# Films with (11-20) faces: band gap and electron affinity

The table lists band gap and electron affinity for 7 films with (11-20) faces, calculated with revPBE+D3(BJ) in SIESTA. The crystal structures were relaxed with PBEsol beforehand.

| crystal | crystal structure | film | band gap (eV) | electron affinity (eV) |
|---|---|---|---|---|
| Al3In2As2P3(11-20) | R3m | 6.1 Å | 0.57 | 4.669 |
| MgGeN2(11-20) | P3m1 | 4.8 Å | 0.95 | 3.893 |
| Li2Ag2BrCl3(11-20) | R3m | 9.5 Å | 2.65 | 3.480 |
| GaAlSb2(11-20) | R3m | 4.3 Å | 1.32 | 3.400 |
| LaGaO3(11-20) | R-3c | 11.1 Å | 2.91 | 3.058 |
| MgZn3CdS5(11-20) | R3m | 5.8 Å | 2.92 | 2.924 |
| AlB2N3(11-20) | P3m1 | 8.2 Å | 2.25 | 2.875 |

Of all entries, MgZn3CdS5(11-20) shows the largest band gap (2.92 eV) and Al3In2As2P3(11-20) the smallest (0.57 eV). The data show a tendency for band gap to decrease as electron affinity increases: entries with a larger electron affinity mostly have a smaller band gap. Compared with AlB2N3(11-20), LaGaO3(11-20) has a larger electron affinity (3.058 eV against 2.875 eV) but a larger band gap (2.91 eV against 2.25 eV), contrary to the tendency. Separating the 3 crystals that contain aluminium from the others gives mean band gaps of 1.38 eV and 2.36 eV, respectively.